Band gap and net spin moment per atom of crystals of three elements

Below you will find 17 crystals of three elements, together with their band gap and net spin moment per atom. These numbers were calculated using VASP and PBE+U. Note for beginners: the structures were not relaxed with the same method. That step was done beforehand with PBE. The mean atomic mass in the table is not a result of the calculations. It follows directly from the chemical formula.

| crystal | structure | mean atomic mass (u) | band gap (eV) | net moment per atom (μB) |
|---|---|---|---|---|
| SrEuO2 | P4/mmm | 67.9 | 0.3 | 1.750 |
| FeCO3 | R-3c | 23.2 | 0.0 | 0.000 |
| CsNiCl3 | P6_3/mmc | 59.6 | 3.4 | 0.400 |
| NiCO3 | R-3c | 23.7 | 3.9 | 0.000 |
| MoGeO4 | Cmmm | 38.8 | 0.0 | 0.194 |
| MnCdTe2 | Pmn2_1 | 105.6 | 0.9 | 1.250 |
| MgMnSe2 | P-4m2 | 59.3 | 2.5 | 0.000 |
| GdPd2P2 | I4/mmm | 86.4 | 0.0 | 1.407 |
| BaMnSb2 | I4/mmm | 108.9 | 0.0 | 0.000 |
| YMn2O4 | I4_1/a | 37.5 | 0.0 | 1.000 |
| SrEuSe2 | P4/mmm | 99.4 | 0.9 | 1.750 |
| PrPd2Sb2 | I4/mmm | 119.5 | 0.0 | 0.469 |
| MoSnO4 | Cmmm | 46.4 | 0.3 | 0.333 |
| VP2O7 | P2_1 | 22.5 | 1.6 | 0.100 |
| FeCoO3 | R3c | 32.6 | 0.4 | 1.800 |
| Mn3Cu2O5 | R-3m | 37.2 | 0.0 | 1.300 |
| GaCuO2 | P3m1 | 41.3 | 0.0 | 0.034 |

In this table, the net spin moment per atom and the mean atomic mass show no clear relation to each other.